The table below lists the minimum direct gaps of 13 crystals of three elements, calculated with PBE0@PBE in GPAW. The structures used here come from an earlier relaxation with PBEsol, a different method. The mean atomic mass is not a calculated result. It follows directly from the formula.

```
crystal  structure  minimum direct gap (eV)  mean atomic mass (u)
Zr3HfS8      P-43m                     2.79                 59.05
AlIn3N4       Pmm2                     1.87                 53.43
InAlSb2         Cm                     1.74                 96.33
Zr3HfO8      P-4m2                     6.90                 48.35
AlInS3         R3c                     3.46                 47.60
ZnCd3S4      P-43m                     3.00                 66.36
PdSeO4        C2/c                     4.05                 41.56
Hf5SiN8        I-4                     3.41                 73.76
TaSbO4      Pmn2_1                     4.01                 61.12
LiAlO2        R-3m                     9.14                 16.48
Ba2BeO3       Cmce                     5.26                 55.28
Ga3AlN4      P-43m                     4.31                 36.52
NaPN2        I-42d                     7.05                 20.49
```

LiAlO2 has the largest minimum direct gap, 9.14 eV, and InAlSb2 the smallest, 1.74 eV. In most cases a crystal with a larger minimum direct gap than another has a lower mean atomic mass. An exception is Hf5SiN8: its minimum direct gap is larger than that of AlIn3N4 (3.41 eV against 1.87 eV), yet its mean atomic mass is higher (73.76 u against 53.43 u). Take the 3 crystals that contain indium. Their mean minimum direct gap is 2.36 eV, against 4.99 eV for the others.